This table gives computed defect formation energy and maximum shift of a host atom for 18 point defects in crystals that contain selenium. The calculations used r2SCAN+D3(BJ) as implemented in VASP.

\begin{tabular}{lrrrr}
\hline
crystal & crystal structure & defect & defect formation energy (eV) & max. shift of a host atom (Å) \\
\hline
MoSeS & P-6m2 & Mo vacancy (next to 6 Se), cell of 23 atoms & 5.541 & 0.069 \\
Nb2WMoSe8 & Pmm2 & Nb vacancy (site 1 of 2), cell of 23 atoms & 5.304 & 0.540 \\
Nb2Se3S & P3m1 & Nb vacancy (next to 6 Se), cell of 23 atoms & 4.580 & 0.082 \\
ZrSnSe4 & P-3m1 & Se vacancy (next to 3 Zr), cell of 23 atoms & 3.791 & 0.072 \\
PtSeS & P-3m1 & Pt vacancy, cell of 23 atoms & 3.769 & 0.664 \\
Sn4SeS7 & Cm & Sn vacancy (site 1 of 4), cell of 23 atoms & 3.749 & 1.219 \\
W2Mo2Se3S5 & P3m1 & S vacancy (site 4 of 5), cell of 35 atoms & 3.611 & 0.049 \\
W2Mo2Se7S & P3m1 & Se vacancy (site 4 of 7), cell of 35 atoms & 3.189 & 0.096 \\
Al4Se3S & P3m1 & Al vacancy (site 2 of 4), cell of 31 atoms & 2.923 & 1.247 \\
TiSnSe2S2 & P3m1 & S-on-Sn antisite, cell of 24 atoms & 2.639 & 0.079 \\
NbBSe & R-3m & Se vacancy, cell of 23 atoms & 2.576 & 0.049 \\
PtSnSe4 & P-3m1 & Sn-on-Se antisite (next to 3 Sn), cell of 24 atoms & 1.675 & 0.067 \\
PtSnSe2S2 & P2/m & Pt-on-Se antisite, cell of 24 atoms & 1.562 & 0.271 \\
GeSnSe4 & P-3m1 & Se-on-Ge antisite, cell of 24 atoms & 0.958 & 0.080 \\
ZrTeSe & P3m1 & H interstitial, cell of 28 atoms & 0.713 & 0.224 \\
HfSnTe2Se2 & Pm & Sn-on-Te antisite (next to 2 Hf and 1 Sn), cell of 24 atoms & 0.681 & 0.934 \\
Hf2Se3S & P3m1 & Se-on-S antisite, cell of 24 atoms & 0.489 & 0.031 \\
SnSeS & P3m1 & Se-on-S antisite (site 3 of 4), cell of 36 atoms & 0.168 & 0.044 \\
\hline
\end{tabular}

The maximum shift of a host atom reaches its maximum of 1.247 Å for the Al vacancy in Al4Se3S. Its minimum, 0.031 Å, belongs to the Se-on-S antisite in Hf2Se3S. Knowing the maximum shift of a host atom of a crystal here does not indicate its defect formation energy in any clear way.